Calculated maximum shift of a host atom and gap between filled and empty levels of point defects in crystals that contain oxygen

Here we consider 19 point defects in crystals that contain oxygen and report their maximum shift of a host atom and gap between filled and empty levels, which were calculated at the PBEsol level with CP2K 2026.2.

| crystal | crystal structure | defect | max. shift of a host atom (Å) | gap between filled and empty levels (eV) |
|---|---|---|---|---|
| PdN2O6 | – | N vacancy, sheet, cell of 35 atoms | 1.206 | 0.918 |
| Ba2SrHfTi2O9 | P3m1 | Sr interstitial, cell of 31 atoms | 1.190 | 0.000 |
| CaH2CClO3 | C2/m | Ca vacancy, cell of 31 atoms | 0.915 | 3.526 |
| SrTiO3 | P4mm | O interstitial, cell of 31 atoms | 0.693 | 1.783 |
| BSbO4 | I-4 | Sb vacancy, cell of 23 atoms | 0.647 | 0.016 |
| GeO2 | P4_12_12 | O interstitial, cell of 25 atoms | 0.633 | 2.214 |
| SrW2O6 | C2/m | W vacancy, cell of 26 atoms | 0.435 | 3.487 |
| Ba3ZrSn2O9 | P4/mmm | Li interstitial, cell of 31 atoms | 0.374 | 0.000 |
| CaRu2O6 | P-31m | Ca-on-Ru antisite, cell of 27 atoms | 0.314 | 0.000 |
| HfTi3O8 | P2/m | O interstitial, cell of 25 atoms | 0.276 | 1.921 |
| SiO2 | P3_221 | Li interstitial, cell of 28 atoms | 0.231 | 0.000 |
| Hf3GeO8 | C2 | O vacancy (site 2 of 4), cell of 23 atoms | 0.206 | 2.432 |
| Ta2O5 | Cmmm | O vacancy (site 2 of 3), −1% biaxial strain in the (001) plane, cell of 27 atoms | 0.198 | 0.691 |
| AlInO3 | P6_3/mmc | O vacancy (4-fold site), cell of 39 atoms | 0.182 | 0.794 |
| InCu7O4 | C2/m | Cu vacancy (site 2 of 4), cell of 23 atoms | 0.143 | 0.000 |
| Sc2GaInO6 | P-3m1 | Ga-on-Sc antisite, cell of 30 atoms | 0.103 | 1.998 |
| SiGeO4 | P-42_1m | Ge-on-Si antisite, cell of 24 atoms | 0.093 | 2.361 |
| ZrTi3O8 | Cm | Li interstitial, cell of 37 atoms | 0.093 | 0.000 |
| ZrHf3O8 | I-42m | Zr-on-Hf antisite (site 1 of 2), cell of 24 atoms | 0.032 | 4.357 |

Of all entries, the N vacancy in PdN2O6 shows the largest maximum shift of a host atom and the Zr-on-Hf antisite in ZrHf3O8 the smallest. For these crystals, the gap between filled and empty levels and the maximum shift of a host atom appear to vary independently of one another. With gaps between filled and empty levels of 3.526 eV and 3.487 eV, the Ca vacancy in CaH2CClO3 and the W vacancy in SrW2O6 are almost alike in this respect, but their maximum shifts of a host atom, 0.915 Å and 0.435 Å, are clearly apart. The 3 crystals that contain strontium have a mean maximum shift of a host atom of 0.773 Å, compared with 0.353 Å for the rest.